The table lists the basal-plane Drude plasma energy, formation energy, basal-plane product of resistivity and mean free path and density of 9 crystals of three elements, calculated with PBE in VASP.

```
crystal   structure  basal-plane Drude plasma energy (eV)  formation energy (eV/atom)  basal-plane product of resistivity and mean free path (×10⁻¹⁶ Ω m²)  density (g/cm³)
BaIr2B2      I4/mmm                                   3.4                     -0.5052                                                                 23.2             10.1
Na2PdH2      I4/mmm                                   2.5                     -0.2646                                                                 43.0              3.5
LaNi2Si2     I4/mmm                                   4.1                     -0.7840                                                                 12.7              6.3
Li2PdH2      I4/mmm                                   3.8                     -0.4347                                                                 25.9              4.1
FeCoNi2       P-3m1                                   6.3                      0.0072                                                                  5.3              8.7
TiAl2Cu         R3m                                   4.6                     -0.0826                                                                 12.2              4.5
BaGa2B2      I4/mmm                                   4.8                      0.2756                                                                 13.0              5.6
Al2Co2Cu     I4/mmm                                   4.8                     -0.2646                                                                  9.4              6.4
CaPd2Ge2     I4/mmm                                   5.1                     -0.7004                                                                 11.1              6.8
```

The basal-plane product of resistivity and mean free path and the basal-plane Drude plasma energy broadly move in opposite directions across the table. An exception is BaGa2B2. With a larger basal-plane product of resistivity and mean free path than TiAl2Cu (13.0 ×10⁻¹⁶ Ω m² and 12.2 ×10⁻¹⁶ Ω m²), it has the higher basal-plane Drude plasma energy (4.8 eV and 4.6 eV). The highest basal-plane Drude plasma energy in the table belongs to FeCoNi2 (6.3 eV), the lowest to Na2PdH2 (2.5 eV).